Survey of lattice parameter a, formation energy, longitudinal speed of sound and shear modulus across crystals of space group P312

Listed below are the lattice parameter a, formation energy, longitudinal speed of sound and shear modulus of 9 crystals of space group P312, as obtained from calculations at the PET-MAD-S 1.6 level with UPET.

```
crystal    a (Å)  formation energy (eV/atom)  longitudinal speed of sound (km/s)  shear modulus (GPa)
NbAl10W    4.908                      -0.208                               6.405                 66.5
Ti6VW3Si6  7.365                      -0.681                               6.509                104.3
Nb6C2N     5.409                      -0.752                               6.221                 69.0
Ta6C2N     5.378                      -0.819                               5.335                130.5
Ta4CN      5.361                      -0.875                               5.246                125.6
Nb6CN2     5.365                      -0.915                               6.362                 82.3
Ta6CN2     5.344                      -0.952                               5.137                122.6
LiZnAlF6   4.836                      -3.314                               6.451                 49.9
LiMgAlF6   4.802                      -3.734                               7.247                 59.4
```

- LiMgAlF6 shows the highest longitudinal speed of sound in the set, 7.247 km/s, while the lowest longitudinal speed of sound, 5.137 km/s, is found for Ta6CN2.
- On the whole, a higher shear modulus is accompanied by a lower longitudinal speed of sound.
- Ti6VW3Si6 and NbAl10W go against this tendency. Ti6VW3Si6 has the higher shear modulus of the two (104.3 GPa against 66.5 GPa). Yet its longitudinal speed of sound is higher: 6.509 km/s against 6.405 km/s.